### Computed formation energy and mean nearest-neighbour distance of crystals that contain aluminium

For 6 crystals that contain aluminium, the formation energy and mean nearest-neighbour distance were calculated with MACE-MPA-0, using MACE, and are given in the following table. No calculation enters the mean atomic mass, which is given by the formula of each crystal.

| crystal | structure | formation energy (eV/atom) | mean atomic mass (u) | mean nearest-neighbour distance (Å) |
|---|---|---|---|---|
| AlB2N3 | P3m1 | -0.954 | 15.10 | 1.61 |
| Sc2Al3B3N8 | Pm | -1.098 | 19.71 | 1.72 |
| Al4PN3 | P-43m | -0.981 | 22.62 | 1.99 |
| AlAsO4 | P3_121 | -2.154 | 27.65 | 1.72 |
| BaHfAl2O6 | I-42m | -3.028 | 46.58 | 2.04 |
| Al2In3Sb5 | Imm2 | -0.137 | 100.72 | 2.74 |

The highest formation energy in the table belongs to Al2In3Sb5, with -0.137 eV/atom, and the lowest to BaHfAl2O6, with -3.028 eV/atom. No systematic dependence of the mean atomic mass on the formation energy can be discerned among the crystals listed.